For 8 crystals of space group F-43m that contain oxygen, effective electron mass, band gap and lattice parameter a were calculated with PBEsol in the unnamed code and are tabulated below. Unlike the other columns, the mean atomic mass is fixed by the formula alone.

\begin{tabular}{lrrrr}
\hline
crystal & electron mass (mₑ) & band gap (eV) & a (Å) & mean atomic mass (u) \\
\hline
MgIn4CdO8 & 0.2 & 1.409 & 9.08 & 52 \\
Cu8SeO3 & 0.7 & 0.719 & 8.94 & 53 \\
TiZn4SiO8 & 0.3 & 2.523 & 8.29 & 33 \\
HfSiO4 & 0.6 & 4.903 & 8.21 & 45 \\
ZrSiO4 & 0.7 & 5.026 & 8.24 & 31 \\
BaLiLaTeO6 & 1.0 & 3.306 & 7.95 & 51 \\
K2GaBO4 & 0.4 & 3.379 & 7.56 & 28 \\
TiSiO4 & 3.6 & 4.136 & 7.90 & 23 \\
\hline
\end{tabular}

Extremes of band gap: ZrSiO4 at 5.026 eV and Cu8SeO3 at 0.719 eV. A larger band gap tends to go with a lower mean atomic mass.

Compared with K2GaBO4, HfSiO4 has a larger band gap, 4.903 eV against 3.379 eV, but a higher mean atomic mass, 45 u against 28 u. The 4 crystals that contain silicon have a mean band gap of 4.147 eV, against 2.203 eV for the rest.